# Crystals of space group P6_3/mmc: bulk modulus, mean nearest-neighbour distance and maximum zone-centre phonon frequency without LO shift

Below are bulk modulus, mean nearest-neighbour distance and maximum zone-centre phonon frequency without LO shift for 6 crystals of space group P6_3/mmc. These are calculated values, obtained with WC in SIESTA.

| crystal | bulk modulus (GPa) | mean nearest-neighbour distance (Å) | max. phonon at Γ, no LO shift (cm⁻¹) |
|---|---|---|---|
| LaCuO2 | 114.70 | 1.9602 | 700.09 |
| InAu2 | 138.22 | 2.7834 | 169.79 |
| LuMg2 | 38.98 | 3.2263 | 232.93 |
| RbTlTe2 | 26.64 | 3.2245 | 123.42 |
| Si | 91.22 | 2.3610 | 511.88 |
| Al | 80.51 | 2.8333 | 326.13 |

In most cases, the crystal with the larger mean nearest-neighbour distance has the lower maximum zone-centre phonon frequency without LO shift. The tendency does not hold for LuMg2 and InAu2. Here LuMg2 has the larger mean nearest-neighbour distance, 3.2263 Å against 2.7834 Å, but a higher maximum zone-centre phonon frequency without LO shift, 232.93 cm⁻¹ against 169.79 cm⁻¹. The highest maximum zone-centre phonon frequency without LO shift is found for LaCuO2, with 700.09 cm⁻¹. The lowest is found for RbTlTe2, with 123.42 cm⁻¹.